### Gap between filled and empty levels and defect formation energy of point defects in crystals that contain indium

This table contains 15 point defects in crystals that contain indium together with their gap between filled and empty levels and defect formation energy, each calculated with r2SCAN as implemented in VASP.

| crystal | crystal structure | defect | gap between filled and empty levels (eV) | defect formation energy (eV) |
|---|---|---|---|---|
| Ga3In4AsP6 | Cm | In vacancy (site 2 of 4), cell of 27 atoms | 0.00 | 4.64 |
| In4AsP3 | P3m1 | In vacancy (site 4 of 4), cell of 31 atoms | 0.00 | 4.49 |
| AlInSbAs | P3m1 | Sb-on-As antisite (next to 4 In), cell of 36 atoms | 0.00 | 0.44 |
| Ga5InSbAs5 | P3m1 | As-on-Ga antisite (site 5 of 5), cell of 36 atoms | 0.00 | 2.11 |
| GaInN2 | Cm | N vacancy (site 6 of 6), cell of 35 atoms | 0.00 | 2.46 |
| AlInBiAs | Pm | As interstitial, cell of 33 atoms | 0.00 | 1.36 |
| AlIn2N3 | Cm | N vacancy (site 3 of 6), cell of 23 atoms | 0.00 | 3.44 |
| Ga3In3AsP5 | P3m1 | P-on-Ga antisite (site 2 of 3), cell of 36 atoms | 0.12 | 2.76 |
| Ga3In2Sb5 | C2 | In-on-Ga antisite (site 1 of 2), cell of 30 atoms | 0.26 | 0.03 |
| In4SbP3 | P-43m | Sb-on-P antisite, cell of 32 atoms | 0.34 | 0.34 |
| AlGaIn2As4 | R3m | Al-on-In antisite (site 1 of 2), cell of 32 atoms | 0.50 | -0.55 |
| Ga2In4As3P3 | Cm | Ga-on-In antisite (site 3 of 4), cell of 36 atoms | 0.64 | -0.21 |
| Ga3In2P3S3 | Pmm2 | S vacancy (2-fold site), cell of 32 atoms | 1.15 | 1.34 |
| Al2Ga4InN7 | R3m | Ga-on-Al antisite (site 1 of 2), cell of 42 atoms | 1.39 | 1.88 |
| ZnAlInSe4 | I-4 | Al-on-In antisite, cell of 35 atoms | 2.20 | -0.78 |

Crystals with a higher defect formation energy tend to have a smaller gap between filled and empty levels, although not without exception. The Ga-on-Al antisite in Al2Ga4InN7 and the In-on-Ga antisite in Ga3In2Sb5 do not follow this trend. The Ga-on-Al antisite in Al2Ga4InN7 has the higher defect formation energy (1.88 eV against 0.03 eV), but its gap between filled and empty levels is larger (1.39 eV against 0.26 eV). With defect formation energy values of 1.36 eV and 1.34 eV, the As interstitial in AlInBiAs and the S vacancy in Ga3In2P3S3 are nearly identical in this respect, yet their gap between filled and empty levels values, 0.00 eV and 1.15 eV, differ clearly. For the 8 crystals that contain arsenic, the mean gap between filled and empty levels is 0.16 eV. For the remaining crystals it is 0.76 eV.

All defects are neutral, and their energies refer to atoms exchanged with the pure elements.